Calculated formation energy, density and mean nearest-neighbour distance for crystals of space group P-6m2

What you see in the table are the formation energy, density and mean nearest-neighbour distance of 14 crystals of space group P-6m2, calculated with PET-OMat-S using UPET.

| crystal | formation energy (eV/atom) | density (g/cm³) | mean nearest-neighbour distance (Å) |
|---|---|---|---|
| Cu2SnBi | 0.0631 | 9.181 | 2.6430 |
| Al5Co3Ru2 | 0.0503 | 6.159 | 2.5630 |
| FeNi2 | −0.0036 | 8.665 | 2.4934 |
| Sc2Ni2I3N3 | −0.0187 | 5.464 | 2.3035 |
| AgAu4Pd | −0.0222 | 15.623 | 2.7300 |
| Sr2Zn5Cd5 | −0.1748 | 6.476 | 2.8687 |
| Mn2CoIrGe2 | −0.1906 | 10.336 | 2.4719 |
| Rb6AsP | −0.2040 | 2.938 | 3.5319 |
| W5MoN6 | −0.2455 | 14.718 | 2.1927 |
| CrFeB4 | −0.2814 | 5.323 | 1.8775 |
| VIr6Re | −0.3564 | 20.198 | 2.7007 |
| SrAlGa | −0.3765 | 3.763 | 2.8697 |
| ScTaInC | −0.5563 | 8.652 | 2.4398 |
| ScV2IN2 | −0.7589 | 5.884 | 2.1681 |

Of all the crystals here, Cu2SnBi has the highest formation energy, at 0.0631 eV/atom, and ScV2IN2 has the lowest, at −0.7589 eV/atom. In this table there is no clear connection between the mean nearest-neighbour distance and the formation energy. Group the crystals into those that contain scandium, 3 of them, and the others. The mean formation energy is −0.4446 eV/atom for the first group and −0.1583 eV/atom for the second.